Calculated values of ionisation energy, band gap and electron affinity are given below for 6 films that contain aluminium. All were obtained with HSE06@PBE using GPAW 26.7.0. The geometries used here had been relaxed with PBE.

\begin{tabular}{lrrrrr}
\hline
crystal & crystal structure & film & ionisation energy (eV) & band gap (eV) & electron affinity (eV) \\
\hline
AlGa5As6(010) & Cm & 6.1 Å & 5.48 & 0.9 & 4.55 \\
Al2SbAs(11-20) & R3m & 8.5 Å & 5.37 & 1.5 & 3.87 \\
Al2InN3(11-20) & P3m1 & 9.8 Å & 6.02 & 2.2 & 3.87 \\
AlAs(10-10) & wurtzite & 7.0 Å & 5.80 & 2.3 & 3.47 \\
GaAlAs2(11-20) & P3m1 & 4.0 Å & 6.04 & 2.6 & 3.44 \\
Al2CS(11-20) & P3m1 & 5.2 Å & 5.03 & 1.7 & 3.38 \\
\hline
\end{tabular}

Where the band gap is larger, the ionisation energy is, as a rule, higher too. An exception is formed by Al2CS(11-20) and AlGa5As6(010): the band gap of Al2CS(11-20) (1.7 eV) is larger than that of AlGa5As6(010) (0.9 eV), yet its ionisation energy (5.03 eV) is lower than that of AlGa5As6(010) (5.48 eV). The band gap ranges from 0.9 eV for AlGa5As6(010) to 2.6 eV for GaAlAs2(11-20).